## Worked example: densities of states near the Fermi level of crystals of space group P3m1 that contain platinum

The table below lists the calculated densities of states near the Fermi level of 11 crystals of space group P3m1 that contain platinum, obtained with PBE in SIESTA. The crystal structures used here had previously been relaxed with PBEsol. The mean atomic mass is not a calculated result: it follows directly from the formula.

| crystal | mean atomic mass (u) | DOS within 0.2 eV of the Fermi level (states/eV per atom) |
|---|---|---|
| Pt7Rh3 | 167.43 | 1.870 |
| FeCoPt | 103.29 | 1.137 |
| Fe2Co5Pt3 | 99.16 | 1.107 |
| Fe3CoPt2 | 102.77 | 1.087 |
| Co5Ni2Pt3 | 99.73 | 0.906 |
| AlCuPt | 95.20 | 0.435 |
| AlIn5Pt3 | 131.81 | 0.372 |
| CoPtRuSi6 | 58.18 | 0.365 |
| Al6CoPt3 | 80.61 | 0.313 |
| Al6Pt3Ir | 93.94 | 0.254 |
| CoNiPtSi6 | 53.47 | 0.194 |

As a rule, though not without exceptions, a higher mean atomic mass goes together with a higher density of states near the Fermi level in this table. Compare AlIn5Pt3 with Fe2Co5Pt3. With 131.81 u against 99.16 u, AlIn5Pt3 has the higher mean atomic mass, and still its density of states near the Fermi level is lower: 0.372 states/eV per atom against 1.107 states/eV per atom.

The 4 crystals that contain aluminium have a mean density of states near the Fermi level of 0.344 states/eV per atom. The others average 0.952 states/eV per atom. Of all entries, Pt7Rh3 shows the highest density of states near the Fermi level (1.870 states/eV per atom), while CoNiPtSi6 shows the lowest (0.194 states/eV per atom).